Calculations with PBE, run in Quantum ESPRESSO, provide the degree of spin polarisation near the Fermi level, net spin moment per atom and density of states near the Fermi level of the 13 crystals that contain platinum listed below. The underlying structures are those obtained from an earlier relaxation with PBEsol.

| crystal | structure | degree of spin polarisation (%) | net moment per atom (μB) | DOS within 0.2 eV of the Fermi level (states/eV per atom) |
|---|---|---|---|---|
| Fe6CoPt | P4/mmm | 40.8 | 2.280 | 0.58 |
| Fe4Co2NiPt | Amm2 | 61.9 | 1.915 | 0.82 |
| Fe2CoPt | Cmcm | 56.2 | 1.871 | 0.77 |
| MnFePt2 | Pmmm | 20.7 | 1.788 | 0.93 |
| FeCo6Pt | P4/mmm | 68.2 | 1.635 | 1.09 |
| FeCoPt | Imm2 | 67.5 | 1.607 | 1.07 |
| Fe2CoPt2 | I4mm | 37.8 | 1.580 | 0.72 |
| MnPtSb | half-Heusler | 81.2 | 1.338 | 0.26 |
| CoPt | CsCl type | 87.1 | 1.163 | 1.62 |
| MnFePt6 | P4/mmm | 2.7 | 1.104 | 0.79 |
| MnFePt6 | Fm-3m | 1.0 | 1.081 | 0.84 |
| Mn6NiPt | P4/mmm | 8.5 | 0.303 | 1.24 |
| CoPt5Si2Ge | Pm | 38.3 | 0.075 | 0.51 |

Of all the entries, CoPt shows the highest density of states near the Fermi level (1.62 states/eV per atom) and MnPtSb the lowest (0.26 states/eV per atom). The net spin moment per atom and the density of states near the Fermi level show no evident connection across these crystals.